# Crystals that contain aluminium: calculated elastic constant C13, density and shear modulus

Using MACE-MPA-0 calculations run in MACE 0.3.16, the elastic constant C13, density and shear modulus were determined for 10 crystals that contain aluminium. The results are shown below.

| crystal | structure | C13 (GPa) | density (g/cm³) | shear modulus (GPa) |
|---|---|---|---|---|
| AlSbO4 | I-4 | 14.16 | 3.0 | 12 |
| AlSbAsN | P3m1 | 35.22 | 4.8 | 18 |
| AlIn2As3 | P3m1 | 32.79 | 4.9 | 23 |
| Al3GaSe6 | R3 | 36.16 | 4.9 | 25 |
| AlGa3SbP3 | P3m1 | 41.27 | 4.1 | 34 |
| LaYAl2O6 | P-3m1 | 133.72 | 4.9 | 35 |
| LaMg2Al3 | P6/mmm | 30.42 | 3.4 | 38 |
| Ti3Al2MoN2 | P3m1 | 120.05 | 5.1 | 111 |
| Ta2Al3Ni | R-3m | 106.66 | 9.4 | 113 |
| Ti3Al2Mo3C4 | P3m1 | 126.94 | 6.0 | 120 |

In these crystals, a higher density generally goes along with a higher elastic constant C13. The trend does not hold for every pair. For AlIn2As3 the density is 4.9 g/cm³, higher than the 4.1 g/cm³ of AlGa3SbP3, but the elastic constant C13 of AlIn2As3 is 32.79 GPa, which is lower than the 41.27 GPa found for AlGa3SbP3. Of the crystals listed, LaYAl2O6 has the highest elastic constant C13 (133.72 GPa), while the lowest elastic constant C13 belongs to AlSbO4 (14.16 GPa). Separating the table into the 3 crystals that contain antimony and the rest gives mean values of the elastic constant C13 of 30.22 GPa and 83.82 GPa respectively.